For 11 crystals of two elements I computed the density of states near the Fermi level and maximum atomic spin moment with r2SCAN in VASP 6.6.1. The table gives the results. Before these calculations, the structures were relaxed with PBEsol.

| crystal | DOS within 0.2 eV of the Fermi level (states/eV per atom) | max. spin moment of an atom (μB) |
|---|---|---|
| CrTe (NiAs type) | 0.41 | 3.827 |
| MnCo7 (P4/mmm) | 0.67 | 3.204 |
| FeNi3 (Cu3Au type) | 0.59 | 3.135 |
| FeNi (WC type) | 0.68 | 2.718 |
| Fe7Ni (Cmmm) | 0.72 | 2.716 |
| CoPt2 (I4/mmm) | 0.71 | 2.195 |
| Co3Pd (P-6m2) | 0.78 | 1.931 |
| CoNi4 (C2/m) | 1.10 | 1.908 |
| Mn2Co (Fmmm) | 1.14 | 1.814 |
| TmZn (CsCl type) | 3.57 | 1.513 |
| NiPt (Pmmn) | 1.10 | 0.894 |

At the top of the range in maximum atomic spin moment is CrTe with 3.827 μB, at the bottom NiPt with 0.894 μB. The density of states near the Fermi level and the maximum atomic spin moment tend to run against each other: a higher density of states near the Fermi level mostly comes with a smaller maximum atomic spin moment. Compared with NiPt, Mn2Co has a higher density of states near the Fermi level (1.14 states/eV per atom against 1.10 states/eV per atom) and still a maximum atomic spin moment that is larger (1.814 μB against 0.894 μB).